# Computed effective electron mass and lattice parameter b for crystals of space group P-1

All values in the table were calculated with PBE using GPAW. They cover the effective electron mass and lattice parameter b of 7 crystals of space group P-1.

```
crystal     electron mass (mₑ)  b (Å)
Al2SiO5                    0.4  7.228
Rb4SnO4                    0.4  6.915
NaZnP2HO7                  0.5  6.626
BiSbAs2O10                 0.6  5.751
HfNF                       1.1  5.620
VBi2SbO8                   0.5  5.575
Hf2SiGeO8                  0.6  5.457
```

The largest lattice parameter b belongs to Al2SiO5 and the smallest lattice parameter b to Hf2SiGeO8. Effective electron mass and lattice parameter b mostly move in opposite directions in this set. BiSbAs2O10 has a larger effective electron mass than VBi2SbO8, 0.6 mₑ against 0.5 mₑ, but a larger lattice parameter b, 5.751 Å against 5.575 Å. This runs against the trend.